## Crystals of two elements and their computed densities of states near the Fermi level

For 18 crystals of two elements, the following table gives the densities of states near the Fermi level. These values come from calculations with PBEsol, carried out in PySCF. It should be kept in mind that the geometries come from a prior relaxation with r2SCAN. The column for mean atomic mass stands apart from the rest, because it is determined by the formula rather than obtained from the calculations.

```
crystal             mean atomic mass (u)  DOS within 0.2 eV of the Fermi level (states/eV per atom)
VPt (CsCl type)                   123.01                                                       1.69
LiO (P6_3/mmc)                     11.47                                                       1.16
YSb (CsCl type)                   105.33                                                       0.91
PtRu9 (P-6m2)                     110.47                                                       0.86
BaPt5 (P6/mmm)                    185.46                                                       0.63
YS (zinc blende)                   60.48                                                       0.53
YP (CsCl type)                     59.94                                                       0.48
MnAl2 (P4/mmm)                     36.30                                                       0.46
WAs2 (C2/m)                       111.23                                                       0.40
BiO2 (P4_2/mnm)                    80.33                                                       0.37
Pt2Sn (I4/mmm)                    169.62                                                       0.35
TaSi2 (P6_422)                     79.04                                                       0.35
Cu3Ag (Cu3Au type)                 74.63                                                       0.32
Ga2Cu (P4/mmm)                     67.66                                                       0.25
TaN (wurtzite)                     97.48                                                       0.20
AlPt (P2_13)                      111.03                                                       0.20
LaB6 (Pm-3m)                       29.11                                                       0.12
YB6 (Pm-3m)                        21.97                                                       0.12
```

Knowing the mean atomic mass of a crystal in this table tells us little about its density of states near the Fermi level, since the two are not related in any evident way. A close similarity in mean atomic mass does not guarantee one in density of states near the Fermi level. PtRu9 (110.47 u) and AlPt (111.03 u) are a case in point, with a density of states near the Fermi level of 0.86 states/eV per atom and 0.20 states/eV per atom.